## Distance to the site's neighbours and substitution energy for a set of antimony-doped crystals that contain sulfur

This table lists 14 antimony-doped crystals that contain sulfur with their distance to the site's neighbours and substitution energy. All values were calculated with PBEsol in the unnamed plane-wave code.

```
crystal,crystal structure,defect,mean distance to neighbours (Å),substitution energy (eV)
Mg3Pb4Se4S3,R3m,"Sb-doped, cell of 42 atoms",2.97,2.2
Pb7Te2S5,C2/m,"Sb-doped, cell of 28 atoms",2.87,1.1
In2S3,R-3c,"Sb-doped, cell of 40 atoms",2.84,2.6
Nb3S4,P6_3/m,"Sb-doped, cell of 28 atoms",2.82,4.2
Cd6Se5S,R3,"Sb-doped, cell of 24 atoms",2.82,2.2
In2Ag2Se3S,C2,"Sb-doped, cell of 32 atoms",2.72,1.6
AlAgSeS,R3m,"Sb-doped, +3% biaxial strain in the (0001) plane, cell of 28 atoms",2.70,1.1
Ga2Ag2Te3S,C2,"Sb-doped, cell of 32 atoms",2.66,1.0
CuPtAsS2,Cmc2_1,"Sb-doped, cell of 30 atoms",2.64,2.1
CoCu2SnS4,I-42m,"Sb-doped, cell of 32 atoms",2.62,1.5
TiSnS4,Imma,"Sb-doped, cell of 36 atoms",2.57,0.5
ZnS,P6_3mc,"Sb-doped, cell of 32 atoms",2.53,3.1
Mg2Zn2BeS5,R3m,"Sb-doped, cell of 40 atoms",2.48,3.5
CuCSN,R3m,"Sb-doped, cell of 32 atoms",2.08,1.9
```

The largest distance to the site's neighbours in the table belongs to Sb-doped Mg3Pb4Se4S3, at 2.97 Å, and the smallest to Sb-doped CuCSN, at 2.08 Å. No clear connection between distance to the site's neighbours and substitution energy can be seen in these data. Each defect is neutral, with its energy given for atoms exchanged with the pure elements.